For 11 crystals of two elements I computed the mean nearest-neighbour distance and density with EAM in LAMMPS, and the results are collected in the table below. Unlike the other columns, the mean atomic mass is simply worked out from the formula.

| crystal | mean nearest-neighbour distance (Å) | density (g/cm³) | mean atomic mass (u) |
|---|---|---|---|
| TaMo2 (CdI2 type) | 2.76 | 12.669 | 124.3 |
| AgPd (R-3m) | 2.80 | 11.339 | 107.1 |
| Al2Pt (I4/mmm) | 2.75 | 8.760 | 83.0 |
| NiAg3 (I4/mmm) | 2.82 | 10.012 | 95.6 |
| FePt (R-3m) | 2.57 | 15.856 | 125.5 |
| Zr2Ag (Cmmm) | 3.08 | 7.508 | 96.8 |
| FeCo5 (P-62m) | 2.50 | 8.688 | 58.4 |
| Ag2Au (I4/mmm) | 2.81 | 13.270 | 137.6 |
| Ag3Pd (Pnnm) | 2.84 | 10.886 | 107.5 |
| FeAg (R-3m) | 2.76 | 9.109 | 81.9 |
| CuAu (CsCl type) | 2.66 | 14.921 | 130.3 |

The density spans from 7.508 g/cm³ for Zr2Ag up to 15.856 g/cm³ for FePt. There is a general tendency for the mean atomic mass to be higher where the density is higher, with some exceptions. This does not hold for FeAg and Zr2Ag: the density of FeAg is higher (9.109 g/cm³ compared with 7.508 g/cm³), but its mean atomic mass is lower, 81.9 u against 96.8 u. Even with heavier atoms, Zr2Ag is less dense than FeAg, because the atoms in Zr2Ag take up more room (21.40 Å³ per atom against 14.92 Å³). Density is mean atomic mass divided by volume per atom, so the volume difference is what decides it.